Calculated formation energy, volume per atom and density of crystals of four elements

This table covers 18 crystals of four elements. Its columns give the formation energy, volume per atom and density, computed with r2SCAN+D3(BJ) using VASP. Keep in mind that the mean atomic mass is not computed. It is fixed by the formula.

\begin{tabular}{lrrrr}
\hline
crystal & formation energy (eV/atom) & mean atomic mass (u) & volume per atom (Å³) & density (g/cm³) \\
\hline
AgCSN (P2\_1/m) & 0.193 & 41.49 & 18.17 & 3.791 \\
GaHgSeS (R3m) & -0.220 & 95.34 & 23.81 & 6.649 \\
SiSbTe2S (P1) & -0.242 & 87.42 & 29.64 & 4.897 \\
NbW3Te6Se2 (Pm) & -0.291 & 130.66 & 24.94 & 8.698 \\
Bi3SbTe4Se2 (Pm) & -0.306 & 141.70 & 32.49 & 7.243 \\
Bi6Te3Se4S2 (Cm) & -0.345 & 134.45 & 30.24 & 7.383 \\
W2MoTe3Se3 (Cm) & -0.383 & 120.37 & 22.85 & 8.747 \\
SiSnSe3S (P3m1) & -0.412 & 69.29 & 23.04 & 4.993 \\
Pt4Te3Se4S (Pm) & -0.419 & 125.92 & 21.91 & 9.544 \\
TaMoTe2Se2 (P3m1) & -0.561 & 115.01 & 23.81 & 8.020 \\
AlGa2AsN2 (P3m1) & -0.564 & 44.89 & 14.16 & 5.266 \\
Ga4In4Se7S (P3m1) & -0.648 & 82.69 & 26.59 & 5.164 \\
Nb4TeSe4S3 (P3m1) & -1.012 & 75.94 & 21.70 & 5.810 \\
TiWSe2S2 (P-6m2) & -1.016 & 75.63 & 19.76 & 6.354 \\
Sc4Bi2Te8Se (Cm) & -1.050 & 113.17 & 31.17 & 6.028 \\
Hf2Sn2SeS7 (P3m1) & -1.213 & 74.82 & 22.99 & 5.404 \\
HfTiSe2S2 (P3m1) & -1.568 & 74.74 & 22.09 & 5.619 \\
ZrHfSe3S (Cm) & -1.647 & 89.78 & 24.65 & 6.049 \\
\hline
\end{tabular}

The density and the mean atomic mass tend to move together. A higher density usually comes with a higher mean atomic mass. There can be exceptions. Not every pair follows this. For HfTiSe2S2, the density is 5.619 g/cm³, above the 4.897 g/cm³ of SiSbTe2S. But the mean atomic mass of HfTiSe2S2 is 74.74 u, which is lower than the 87.42 u of SiSbTe2S.

Density is mean atomic mass over volume per atom. SiSbTe2S has the heavier atoms. But its volume per atom is 29.64 Å³, against 22.09 Å³ for HfTiSe2S2. That difference is big enough to make SiSbTe2S less dense than HfTiSe2S2. Here is another exception. W2MoTe3Se3 has the higher density, 8.747 g/cm³ against 7.243 g/cm³ for Bi3SbTe4Se2. Still, its mean atomic mass is lower: 120.37 u against 141.70 u. Compare Bi3SbTe4Se2 with W2MoTe3Se3. The atoms of Bi3SbTe4Se2 weigh more on average. But they have more room each: 32.49 Å³ versus 22.85 Å³. Since density is mass per atom over volume per atom, that volume wins out. So Bi3SbTe4Se2 ends up less dense. Look at the 15 crystals that contain selenium. On average their density is 6.780 g/cm³. For the rest it is 4.651 g/cm³.